Band gap, mean nearest-neighbour distance and ionisation energy of films that contain oxygen

Recorded below are the band gap, mean nearest-neighbour distance and ionisation energy of 14 films that contain oxygen. Every value was calculated with PBEsol using SIESTA.

```
crystal	crystal structure	film	band gap (eV)	mean nearest-neighbour distance (Å)	ionisation energy (eV)
SrNiO2(001)	Cmcm	7.4 Å	0.16	2.01	3.042
SnO2(001)	rutile	4.8 Å	0.24	2.00	6.132
Ta2O5(001)	C2/m	3.4 Å	0.71	1.94	4.963
GaInO3(10-10)	P6_3/mmc	8.6 Å	1.01	1.98	6.140
In2O3(0001)	R-3c	12.3 Å	1.23	2.11	6.656
MgZnO2(110)	P4/mmm	12.6 Å	1.51	2.12	4.443
Ba2TiO4(001)	I4/mmm	20.2 Å	1.76	2.19	2.808
HfO2(010)	P2_1/c	5.2 Å	2.37	1.97	3.729
KIO3(010)	P2_1/m	9.6 Å	2.77	2.03	6.618
Al2O3(11-20)	R-3	4.8 Å	3.44	1.79	7.221
ZrO2(100)	P4_2/mnm	7.4 Å	3.47	2.02	7.307
ZrHfO4(010)	Cmmm	6.9 Å	3.57	1.99	7.332
RbBrO3(11-20)	R3m	6.1 Å	3.93	1.94	6.601
SiO2(100)	rutile	6.4 Å	4.46	1.74	8.693
```

Sorting the table by band gap shows the ionisation energy increasing for the most part. An exception is Ba2TiO4(001): its band gap is larger than that of SnO2(001) (1.76 eV against 0.24 eV), yet its ionisation energy is lower (2.808 eV against 6.132 eV). Of the crystals in the table, SiO2(100) has the largest band gap, at 4.46 eV, and SrNiO2(001) the smallest, at 0.16 eV.